**Computed band gaps for crystals that contain arsenic**

The band gaps of 12 crystals that contain arsenic were calculated with revPBE+D3 in GPAW, and the results are collected in the following table. All values refer to crystal structures that had been relaxed with PBEsol in an earlier step. Of the quantities in the table, the mean atomic mass alone is fixed by the formula and is not a calculated result.

| crystal | structure | mean atomic mass (u) | band gap (eV) |
|---|---|---|---|
| In3BiAsP | Imm2 | 109.9 | 0.00 |
| Ga5InAs6 | Pmm2 | 76.1 | 0.34 |
| Ga5BAs6 | Pmm2 | 67.4 | 0.63 |
| Ga2AsP | Cm | 61.3 | 1.13 |
| Ga5SbAs6 | Pmm2 | 76.7 | 0.00 |
| In6As5P | P3m1 | 91.2 | 0.00 |
| Al6As5P | P3m1 | 47.3 | 1.44 |
| Ga2AsP | Pmn2_1 | 61.3 | 1.24 |
| Ga2InSb2As | P3m1 | 95.5 | 0.00 |
| Ga6As5P | P3m1 | 68.7 | 0.79 |
| Al5InAs6 | P3m1 | 58.3 | 1.09 |
| In3SbAsP | Imm2 | 95.4 | 0.00 |

Down the group, the band gap falls at each step: Al6As5P 1.44 eV, Ga6As5P 0.79 eV, In6As5P 0.00 eV. Band gap and mean atomic mass are negatively correlated in this set: crystals whose band gap is larger mostly have a lower mean atomic mass. One exception concerns Ga2AsP (Pmn2_1) and Al5InAs6. The band gap is larger for Ga2AsP (Pmn2_1) (1.24 eV) than for Al5InAs6 (1.09 eV), whereas the mean atomic mass is higher for Ga2AsP (Pmn2_1) (61.3 u) than for Al5InAs6 (58.3 u). It is usual for revPBE+D3 to give band gaps smaller than those measured.